Results: volume per atom and density of crystals of space group P4/mmm

In the table, 9 crystals of space group P4/mmm are listed together with their volume per atom and density, obtained from PET-OMat-S calculations performed in UPET 0.3.1. Mean atomic masses were derived from the formulas and are not outputs of the calculations.

| crystal | volume per atom (Å³) | mean atomic mass (u) | density (g/cm³) |
|---|---|---|---|
| Fe2NiPd | 12.51 | 69.20 | 9.182 |
| LiBiS2 | 21.82 | 70.01 | 5.328 |
| Ti2FeCo | 13.05 | 52.63 | 6.699 |
| NaSc2AgTe2Se2 | 24.23 | 79.24 | 5.430 |
| LiCoO2 | 8.53 | 24.47 | 4.762 |
| Ca2HfVO6 | 12.73 | 40.56 | 5.290 |
| Sc2AsP | 19.75 | 48.95 | 4.115 |
| Fe13Pt3 | 12.74 | 81.95 | 10.682 |
| Zn2AlNi3 | 12.03 | 55.64 | 7.677 |

- A broad positive relation between density and mean atomic mass is observed: a higher density mostly goes with a higher mean atomic mass.
- Compare Fe2NiPd and NaSc2AgTe2Se2: the density is higher for Fe2NiPd (9.182 g/cm³ against 5.430 g/cm³), whereas the mean atomic mass of Fe2NiPd is lower (69.20 u against 79.24 u). This does not follow the tendency.
- Although the atoms of NaSc2AgTe2Se2 are heavier, it is the less dense of the two, because they take up more room: 24.23 Å³ per atom against 12.51 Å³ for Fe2NiPd.
- For Ti2FeCo and LiBiS2, the tendency is not followed either. Ti2FeCo is found to have the higher density of the two (6.699 g/cm³ and 5.328 g/cm³, respectively), whereas the mean atomic mass calculated for Ti2FeCo (52.63 u) is lower than that calculated for LiBiS2 (70.01 u).
- Heavier atoms are found in LiBiS2 than in Ti2FeCo, yet LiBiS2 has the lower density. The cause is the volume per atom, which is 21.82 Å³ for LiBiS2 and 13.05 Å³ for Ti2FeCo.
- For the subset of 3 crystals that contain iron, the average density amounts to 8.854 g/cm³, whereas the other crystals average 5.434 g/cm³.
- The densities range from 4.115 g/cm³ for Sc2AsP to 10.682 g/cm³ for Fe13Pt3.